The table below lists the Debye temperature and longitudinal speed of sound of 9 crystals that contain tellurium, all calculated at the PET-OMat-S level with UPET.

```
crystal       structure  elastic Debye temperature (K)  longitudinal speed of sound (km/s)
NbVTe5             Amm2                            165                                 3.3
Mn2TeS               Cm                            180                                 3.5
Zn5HgTe6             Pm                            190                                 3.4
LiSbTe2           Fd-3m                            194                                 3.2
Ge3TeSeS           P3m1                            220                                 3.4
ZnTe          rock salt                            233                                 3.7
MgBe4CdTe6           P3                            239                                 3.9
Zn6Cd2TeSeS6         Pm                            272                                 4.5
Zr3Te2Se           Cmcm                            316                                 4.8
```

A higher longitudinal speed of sound tends to accompany a higher Debye temperature in this table. Compare Mn2TeS with LiSbTe2: the longitudinal speed of sound is higher for Mn2TeS (3.5 km/s, against 3.2 km/s), whereas the Debye temperature is lower (180 K, against 194 K).